Distance to the site's neighbours and substitution energy of phosphorus-doped crystals

Calculations with PBE in GPAW gave distance to the site's neighbours and substitution energy for 18 phosphorus-doped crystals. The results are listed below.

| crystal | crystal structure | defect | mean distance to neighbours (Å) | substitution energy (eV) |
|---|---|---|---|---|
| Cd6Te2SeS3 | P3m1 | P-doped, cell of 36 atoms | 2.51 | 1.14 |
| AlInS3 | R3c | P-doped, cell of 30 atoms | 2.57 | 2.12 |
| GeO2 | P4_2/mnm | P-doped, cell of 24 atoms | 2.22 | 6.44 |
| Ge3TeSeS | Cm | P-doped, cell of 24 atoms | 2.52 | 0.90 |
| SiGe | Imm2 | P-doped, −1% biaxial strain in the (001) plane, cell of 32 atoms | 2.41 | 0.14 |
| Sr2SeS | P4/mmm | P-doped, cell of 32 atoms | 3.07 | 3.12 |
| SiGe5 | Cm | P-doped, +1.5% biaxial strain in the (11-20) plane, cell of 24 atoms | 2.50 | 0.16 |
| Ge2Sn | P3m1 | P-doped, cell of 24 atoms | 2.48 | 0.36 |
| SiC | P6_3mc | P-doped, cell of 48 atoms | 1.84 | 1.78 |
| GeBi2Te4 | – | P-doped, sheet, cell of 28 atoms | 2.73 | 0.99 |
| Si13Ge3 | Cm | P-doped, cell of 32 atoms | 2.37 | 0.23 |
| ZnBeS2 | P3m1 | P-doped, −3% biaxial strain in the (0001) plane, cell of 36 atoms | 2.17 | 2.50 |
| Ge4Sn | R3m | P-doped, cell of 30 atoms | 2.46 | 0.12 |
| Si4SnC5 | R3m | P-doped, cell of 30 atoms | 2.22 | 1.63 |
| Si4Ge | R3m | P-doped, cell of 30 atoms | 2.37 | 0.37 |
| MnS | rock salt | P-doped, cell of 32 atoms | 2.46 | 0.59 |
| Si3Ge | P3m1 | P-doped, −1.5% biaxial strain in the (0001) plane, cell of 36 atoms | 2.34 | 0.18 |
| NbSiC2 | P3m1 | P-doped, cell of 36 atoms | 2.25 | 0.04 |

In this table, the substitution energy does not follow the distance to the site's neighbours in any clear way.